Calculated mean nearest-neighbour distance, maximum atomic spin moment, ionisation energy and electron affinity of films with (11-20) faces

The following table gives mean nearest-neighbour distance, maximum atomic spin moment, ionisation energy and electron affinity for 8 films with (11-20) faces. The values were obtained from PBEsol calculations performed with the unnamed plane-wave code.

```
crystal	crystal structure	film	mean nearest-neighbour distance (Å)	max. spin moment of an atom (μB)	ionisation energy (eV)	electron affinity (eV)
MnNiF6(11-20)	R-3	12.4 Å	1.81	2.66	8.0	7.9
CoAs2O6(11-20)	P-31m	9.6 Å	1.82	2.55	6.2	5.9
LiGdSe2(11-20)	R-3m	4.1 Å	2.55	6.89	5.4	3.7
CsNiCl3(11-20)	P6_3/mmc	10.6 Å	2.56	1.44	5.2	4.8
Mn3Cd2Te5(11-20)	R3m	4.5 Å	2.66	4.27	4.6	4.2
NaCrS2(11-20)	R-3m	8.8 Å	2.44	2.71	4.0	4.0
CaFeSO(11-20)	P6_3mc	7.5 Å	2.01	2.91	3.7	3.5
EuZn2P2(11-20)	P-3m1	4.0 Å	2.45	6.74	3.4	3.1
```

Maximum atomic spin moment and electron affinity broadly run against each other in this set, with a larger maximum atomic spin moment usually matched by a smaller electron affinity. The tendency does not hold for MnNiF6(11-20) compared with CsNiCl3(11-20). Although the maximum atomic spin moment of MnNiF6(11-20) is larger, 2.66 μB as opposed to 1.44 μB, its electron affinity of 7.9 eV is larger than the 4.8 eV of CsNiCl3(11-20). With maximum atomic spin moment values of 2.66 μB and 2.71 μB, MnNiF6(11-20) and NaCrS2(11-20) are close in this respect. Their electron affinity, however, is 7.9 eV and 4.0 eV respectively. Among the crystals listed, LiGdSe2(11-20) has the largest maximum atomic spin moment (6.89 μB) and CsNiCl3(11-20) the smallest (1.44 μB).